**Band gap and lattice parameter a of crystals of space group P2 that contain gold**

Calculated band gap and lattice parameter a of 14 crystals of space group P2 that contain gold are given below. Method: PBEsol. Program: VASP.

| crystal | band gap (eV) | a (Å) |
|---|---|---|
| In7Cu2Ag2Au | 0.000 | 5.32 |
| ZnAgAuGeTe4 | 0.000 | 6.22 |
| AgAu2PdSn16 | 0.000 | 6.52 |
| InAu9Sn2 | 0.000 | 5.65 |
| AgAuSn6Bi2 | 0.000 | 6.63 |
| NiAuSn6Bi2 | 0.000 | 6.49 |
| AuPdSn6Bi2 | 0.000 | 6.56 |
| AuPTe2O8 | 0.354 | 5.30 |
| AuSbTe2O8 | 0.658 | 5.21 |
| AuMo2SbO8 | 0.706 | 5.05 |
| Ca2AgAu3Si2S8 | 0.731 | 6.26 |
| AuBiTe2O8 | 0.932 | 5.21 |
| La4Cu2AgAuSe8 | 0.954 | 7.58 |
| Ca2Ag3AuSi2S8 | 1.096 | 6.70 |

Lattice parameter a: maximum 7.58 Å (La4Cu2AgAuSe8), minimum 5.05 Å (AuMo2SbO8). The data show no clear dependence of lattice parameter a on band gap. Mean lattice parameter a: 5.19 Å for the 4 crystals that contain oxygen, 6.39 Å for the rest.

Band gaps from PBEsol are usually underestimated relative to measurement.